**Crystals that contain tellurium and their density and mean nearest-neighbour distance**

For 10 crystals that contain tellurium I have computed the density and mean nearest-neighbour distance with Stillinger-Weber, using LAMMPS. The results are collected in the table below.

| crystal | structure | density (g/cm³) | mean nearest-neighbour distance (Å) |
|---|---|---|---|
| Zn4TeSeS2 | P-42m | 4.835 | 2.43 |
| Zn4Te2SeS | P3m1 | 5.226 | 2.47 |
| Zn2TeSe | P-4m2 | 5.461 | 2.52 |
| Zn6Te5S | Cm | 5.481 | 2.54 |
| Hg6TeSe3S2 | P3m1 | 8.104 | 2.60 |
| ZnCd3Te3S | Amm2 | 5.674 | 2.63 |
| Cd3Te2S | P31m | 5.636 | 2.65 |
| Cd5Te2Se3 | R3m | 5.816 | 2.65 |
| Zn3CdTe4 | Cm | 5.726 | 2.66 |
| ZnCd2Te3 | Imm2 | 5.821 | 2.70 |

Looking down the table, I see that the crystals with a larger mean nearest-neighbour distance mostly show a higher density too. A counterexample: Zn3CdTe4 (mean nearest-neighbour distance 2.66 Å, density 5.726 g/cm³) and Hg6TeSe3S2 (mean nearest-neighbour distance 2.60 Å, density 8.104 g/cm³). The mean nearest-neighbour distance of Zn3CdTe4 is larger, yet its density is lower. No crystal in the table exceeds ZnCd2Te3 in mean nearest-neighbour distance (2.70 Å), and none falls below Zn4TeSeS2 (2.43 Å).